### Calculated band gaps of crystals that contain silicon

The following entries cover 11 crystals that contain silicon. Their band gaps are calculated values, obtained with PBE in GPAW. All structures used here had first been relaxed with PBEsol. Unlike the other columns, the mean atomic mass comes from the formula rather than from the calculations. These calculations say nothing about whether each crystal can be prepared, and some of them exist only on paper.

\begin{tabular}{lrr}
\hline
crystal & mean atomic mass (u) & band gap (eV) \\
\hline
MgSiO3 (C2/m) & 20.1 & 4.68 \\
Si2As3PO14 (P1) & 26.8 & 2.79 \\
SiGe2CN4O2 (P1) & 27.3 & 3.49 \\
Si3SnO8 (C2) & 27.6 & 3.59 \\
SiGeSn2O8 (Immm) & 38.8 & 1.50 \\
Si12Ge3Sn (Cm) & 42.1 & 0.30 \\
AgSi4 (Fmmm) & 44.0 & 0.00 \\
Fe3PtSiS2 (R-3m) & 65.0 & 0.00 \\
CoAgSiGe (Pmc2\_1) & 66.9 & 0.00 \\
HfCoSi2 (Pmmm) & 73.4 & 0.00 \\
YRu3Si2 (P6/mmm) & 74.7 & 0.00 \\
\hline
\end{tabular}

Crystals that contain oxygen, 5 in number, show a mean band gap of 3.21 eV, compared with 0.05 eV for the rest. The mean atomic mass and the band gap broadly move in opposite directions: where the former is higher, the latter is usually smaller. One exception is Si3SnO8: its mean atomic mass of 27.6 u is higher than the 26.8 u of Si2As3PO14, but its band gap, 3.59 eV, is larger than that of Si2As3PO14, 2.79 eV.